Volume per atom and density computed for crystals of space group P6_3/mmc

We used VASP 6.6.1 with PBE to calculate the volume per atom and density of 11 crystals of space group P6_3/mmc, and the table summarizes what came out. The mean atomic mass needs no calculation, as it follows from the formula alone.

```
crystal  volume per atom (Å³)  mean atomic mass (u)  density (g/cm³)
LiV                     20.84                    29             2.31
Sc2SiF2                 15.77                    31             3.29
LiCuCl3                 21.97                    35             2.67
Mg3CdS2                 20.36                    42             3.39
Si2Sn                   21.62                    58             4.48
AlAs3                   19.22                    63             5.44
PtH2                    12.99                    66             8.40
Si3Pb                   21.06                    73             5.75
Sb3Se                   26.66                   111             6.92
Ta2Sn3                  24.29                   144             9.82
Pt2Ru                   14.99                   164            18.14
```

We see no clear connection between the mean atomic mass and the volume per atom among these crystals. Sb3Se stands out with the largest volume per atom, 26.66 Å³, whereas the smallest value, 12.99 Å³, is found for PtH2.